# Table of volume per atom and maximum atomic spin moment: crystals that contain oxygen

This memo covers 10 crystals that contain oxygen. Their volume per atom and maximum atomic spin moment were calculated with SIESTA using vdW-DF-C09, and the results are tabulated below. The mean atomic mass is derived from the formula, not from the calculations.

| crystal | mean atomic mass (u) | volume per atom (Å³) | max. spin moment of an atom (μB) |
|---|---|---|---|
| Mg3VO4 (Pm-3m) | 23.48 | 9.57 | 2.369 |
| LiCo3O6 (C2/m) | 27.97 | 9.60 | 0.536 |
| VFeO4 (Cmmm) | 28.46 | 9.17 | 1.440 |
| MgFe2O4 (Cmcm) | 28.57 | 9.40 | 3.464 |
| NbFeO4 (I-4m2) | 35.46 | 12.28 | 3.785 |
| SrCoO3 (cubic perovskite) | 38.91 | 10.83 | 1.778 |
| SrRuO3 (Imma) | 47.34 | 12.04 | 1.155 |
| CdCoO2 (Pmmm) | 50.84 | 11.33 | 2.435 |
| Ba2Fe2S2OF2 (I4/mmm) | 56.05 | 17.36 | 3.361 |
| CaIr2O6 (P-31m) | 57.83 | 12.51 | 0.501 |

In this table there is no clear relationship between mean atomic mass and maximum atomic spin moment.